This table covers 8 crystals that contain cadmium. Its columns hold the band gap and density, which we obtain from LDA calculations in CP2K 2026.2.

```
crystal	structure	band gap (eV)	density (g/cm³)
YCdAg2	Heusler	0.0	8.832
CdSn5O6	P4mm	0.0	6.696
AlCd	Fd-3m	0.0	5.974
Cd4Te3S	Cm	0.3	5.772
CdHg3O4	Pm	0.3	10.913
Zn2CdHgS4	P3m1	0.6	5.529
MgCdSe2	P-4m2	1.3	4.577
MgCdCl4	C2/m	3.6	3.465
```

Crystals with a higher density mostly have a smaller band gap. CdHg3O4 and AlCd break the tendency. The density is higher for CdHg3O4 (10.913 g/cm³, against 5.974 g/cm³), while the band gap is larger for CdHg3O4 (0.3 eV, against 0.0 eV).